Sheets that contain oxygen compared by energy above the bulk and minimum direct gap

Below are r2SCAN+D3(BJ)-ATM values of energy above the bulk and minimum direct gap for 6 sheets that contain oxygen, obtained with the unnamed code.

| crystal | form | energy above the bulk (J/m²) | minimum direct gap (eV) |
|---|---|---|---|
| NbBr2O | single layer | 0.197 | 1.3 |
| ZnSn3O4 | 2 layers | 0.368 | 1.8 |
| Sn2O3 | 2 layers | 0.295 | 2.4 |
| ZnH2O2 | 2 layers | 0.570 | 3.0 |
| MgZnH4O4 | 2 layers | 0.569 | 3.2 |
| CdMoTeO6 | 2 layers | 0.485 | 3.6 |

Minimum direct gap and energy above the bulk tend to increase together across the table. Compared with ZnH2O2, CdMoTeO6 has a larger minimum direct gap, 3.6 eV against 3.0 eV, but a lower energy above the bulk, 0.485 J/m² against 0.570 J/m². The minimum direct gap is largest for CdMoTeO6, at 3.6 eV, and smallest for NbBr2O, at 1.3 eV.